**Results for crystals of space group Fmmm: volume per atom and density**

For 8 crystals of space group Fmmm, the table shows volume per atom and density. These are results of LDA calculations run in CP2K. Unlike the other columns, mean atomic mass follows from the formula alone.

| crystal | volume per atom (Å³) | density (g/cm³) | mean atomic mass (u) |
|---|---|---|---|
| C | 8.6 | 2.31 | 12 |
| Sc2GaInN4 | 10.9 | 6.27 | 41 |
| AlGaCu | 14.3 | 6.20 | 53 |
| AlInCu | 16.5 | 6.89 | 68 |
| AlCuSn | 17.0 | 6.83 | 70 |
| AlTlCu | 18.8 | 8.67 | 98 |
| GaIn2 | 22.3 | 7.42 | 100 |
| GaInTeSe | 26.1 | 6.22 | 98 |

The mean atomic mass and the volume per atom broadly rise together in this table. Not every pair follows the tendency. GaIn2 has a higher mean atomic mass than GaInTeSe (100 u and 98 u), but its volume per atom is smaller (22.3 Å³ and 26.1 Å³).